For 11 films with (0001) faces, we calculated maximum atomic spin moment, density of states near the Fermi level and work function with PBEsol in GPAW 26.7.0. The results are in the table.

| crystal | crystal structure | film | max. spin moment of an atom (μB) | DOS within 0.2 eV of the Fermi level (states/eV per atom) | work function (eV) |
|---|---|---|---|---|---|
| Fe6GeSn(0001) | – | 8 Å, Ge at the surface | 2.4 | 0.8 | 4.7 |
| FeCo2(0001) | P-3m1 | 6.1 Å | 2.3 | 1.2 | 5.1 |
| Fe3Sn(0001) | – | 8 Å, Sn at the surface | 2.3 | 0.7 | 4.6 |
| VAlO3(0001) | R-3 | 9.1 Å | 1.7 | 0.7 | 3.5 |
| TiOF(0001) | R-3m | 11.5 Å | 0.8 | 0.7 | 4.0 |
| V2O3(0001) | R-3c | 4.7 Å | 1.8 | 0.7 | 3.2 |
| Fe2Ni(0001) | CdI2 type | 7.2 Å | 2.9 | 1.2 | 4.1 |
| Fe3Ge(0001) | P6_3/mmc | 6.2 Å | 2.3 | 0.9 | 4.8 |
| CoNi3(0001) | P6_3/mmc | 4.0 Å | 1.8 | 1.5 | 5.2 |
| Co(0001) | hcp | 7.9 Å | 1.7 | 0.8 | 5.1 |
| Ni(0001) | – | 12 Å, Ni at the surface | 0.7 | 2.0 | 5.3 |

In this set, the work function does not follow the maximum atomic spin moment in any clear way. The 5 crystals that contain iron have a mean maximum atomic spin moment of 2.4 μB. For the others, the mean is 1.4 μB.